## Table of formation energy and maximum zone-centre phonon frequency without LO shift: crystals of space group Imm2

For 16 crystals of space group Imm2, the formation energy and maximum zone-centre phonon frequency without LO shift were calculated with PET-MAD-S 1.6 using UPET, and the table gives the results.

```
crystal,formation energy (eV/atom),"max. phonon at Γ, no LO shift (cm⁻¹)"
Mg3Se2S,-1.538,335
Ti2VCN2,-1.475,643
YSc2In2N5,-1.236,621
Mg3CdHgSe5,-1.081,319
TaNb2CN2,-1.031,664
Zn2BeSeS2,-1.027,548
ScZr3Si4,-0.961,394
Zr3Sn3N8,-0.831,793
Ta2AsP,-0.819,372
Cd4PbSe5,-0.684,183
In3As2P,-0.377,305
Al2SbAs2P,-0.170,379
Au2SnSe3,-0.101,229
GaSbTe2Se,-0.074,151
GaIn4Sb3N2,-0.018,569
GeSnC14,1.020,1195
```

Sorting by the maximum zone-centre phonon frequency without LO shift leaves the formation energy without a clear pattern. The maximum zone-centre phonon frequency without LO shift ranges from 151 cm⁻¹ for GaSbTe2Se to 1195 cm⁻¹ for GeSnC14.